The table lists the maximum instantaneous d-shell moment, Sommerfeld coefficient and maximum lasting d-shell moment of 10 crystals of space group P6/mmm, calculated with PBEsol+DMFT in w2dynamics 1.1.5 on the bands of Quantum ESPRESSO 7.5. The crystal structures were relaxed beforehand with PBEsol. DMFT describes the paramagnet at 600 K. The mean atomic masses are determined by the formulas, not by the calculations.

\begin{tabular}{lrrrr}
\hline
crystal & mean atomic mass (u) & max. instantaneous moment of a d shell (μB) & Sommerfeld coefficient γ (mJ/(K²·mol of atoms)) & max. lasting moment of a d shell (μB) \\
\hline
FeSi & 41.97 & 1.8 & 14.6 & 0.792 \\
GaRu3Ge2 & 86.37 & 1.5 & 4.1 & 0.282 \\
GaCo3Ge2 & 65.30 & 1.4 & 2.6 & 0.265 \\
Mn3ZnGe2 & 62.58 & 2.5 & 11.1 & 1.784 \\
CoPb & 133.07 & 1.4 & 1.9 & 0.290 \\
RuSn & 109.89 & 1.5 & 5.8 & 0.367 \\
CrB2 & 24.54 & 2.0 & 4.4 & 0.824 \\
FePb & 131.52 & 2.3 & 45.0 & 1.806 \\
FeGe & 64.24 & 1.9 & 20.1 & 1.029 \\
Fe3Ge2Pb & 86.67 & 1.9 & 16.2 & 1.015 \\
\hline
\end{tabular}

Of the crystals listed, FePb has the largest Sommerfeld coefficient, 45.0 mJ/(K²·mol of atoms), and CoPb has the smallest, 1.9 mJ/(K²·mol of atoms). There is a general tendency for the maximum lasting d-shell moment to be larger where the Sommerfeld coefficient is larger. Fe3Ge2Pb and Mn3ZnGe2 run against this tendency. Although the Sommerfeld coefficient of Fe3Ge2Pb is larger, 16.2 mJ/(K²·mol of atoms) as against 11.1 mJ/(K²·mol of atoms), its maximum lasting d-shell moment (1.015 μB) is smaller than that of Mn3ZnGe2 (1.784 μB). The 4 crystals that contain iron have a mean Sommerfeld coefficient of 24.0 mJ/(K²·mol of atoms). For the others the mean is 5.0 mJ/(K²·mol of atoms).